The following table gives calculated values for the densities of states near the Fermi level of 12 crystals of three elements. The calculations were carried out in SIESTA with PBEsol. The geometry of each crystal was fixed in advance by a relaxation with LDA. The column of mean atomic masses requires no calculation of this kind, since it is determined by the formula alone.

```
crystal,structure,mean atomic mass (u),DOS within 0.2 eV of the Fermi level (states/eV per atom)
MnFePt,P3m1,102.0,1.240
Ni6SbTe2,I4mm,81.0,0.704
Pt5SiSb,P4/mmm,160.7,0.449
NaZn2Ga2,I4/mmm,58.6,0.412
ScRuGe,P-62m,72.9,0.294
InTlSe2,I4/mcm,119.3,0.293
Ni2SiGe,Pmc2_1,54.5,0.271
LiMg2Ga,Heusler,31.3,0.241
NiPtSi2,Pmc2_1,77.5,0.239
Co2NiSi6,P-3m1,38.3,0.223
CoNi2Si6,Immm,38.3,0.135
CaGeH4,P-6m2,19.5,0.098
```

When we compare density of states near the Fermi level and mean atomic mass, we find that the two tend to rise together: a higher density of states near the Fermi level mostly goes with a higher mean atomic mass. The trend does not hold for MnFePt and Pt5SiSb. Although the density of states near the Fermi level of MnFePt is higher (1.240 states/eV per atom compared with 0.449 states/eV per atom), its mean atomic mass of 102.0 u is lower than the 160.7 u of Pt5SiSb. Among these crystals, the density of states near the Fermi level is highest for MnFePt and lowest for CaGeH4, with values of 1.240 states/eV per atom and 0.098 states/eV per atom respectively.